Listed are 10 point defects in crystals that contain nickel with their maximum shift of a host atom and outward shift of the neighbours, as calculated with MEAM in LAMMPS.

| crystal | crystal structure | defect | max. shift of a host atom (Å) | mean outward shift of neighbours (Å) |
|---|---|---|---|---|
| FeNi3 | Cu3Au type | Ni vacancy, cell of 31 atoms | 0.1 | -0.01 |
| Al5Ni2 | C2/m | Al-on-Ni antisite, cell of 28 atoms | 0.3 | 0.05 |
| Al2Ni | P-3m1 | Al vacancy, cell of 26 atoms | 0.1 | -0.03 |
| Al4CoNi3 | Im-3m | Ni-on-Al antisite, cell of 32 atoms | 0.2 | 0.11 |
| MnFeNi6 | Fm-3m | Fe-on-Mn antisite, cell of 32 atoms | 0.0 | 0.01 |
| MnFeCoNi5 | P4/mmm | Ni vacancy (next to 2 Co, 2 Fe, 2 Mn and 6 Ni), cell of 31 atoms | 0.1 | 0.00 |
| Ti2Ni | antifluorite | Ni-on-Ti antisite, cell of 24 atoms | 0.2 | -0.03 |
| FeNi | P4/mmm | Fe vacancy, −4.5% biaxial strain in the (001) plane, cell of 31 atoms | 0.3 | -0.07 |
| Ti4Al11Ni | P4mm | Al vacancy (site 7 of 7), cell of 31 atoms | 0.1 | 0.00 |
| NiCu3 | Cmmm | Cu vacancy (next to 10 Cu and 2 Ni), cell of 31 atoms | 0.0 | -0.02 |

The maximum shift of a host atom and the outward shift of the neighbours show no clear relation in this table. Of the crystals listed, 4 contain aluminium. Their mean outward shift of the neighbours is 0.03 Å, compared with -0.02 Å for the others. The Ni-on-Al antisite in Al4CoNi3 has the largest outward shift of the neighbours in the table, 0.11 Å. The smallest outward shift of the neighbours, -0.07 Å, belongs to the Fe vacancy in FeNi.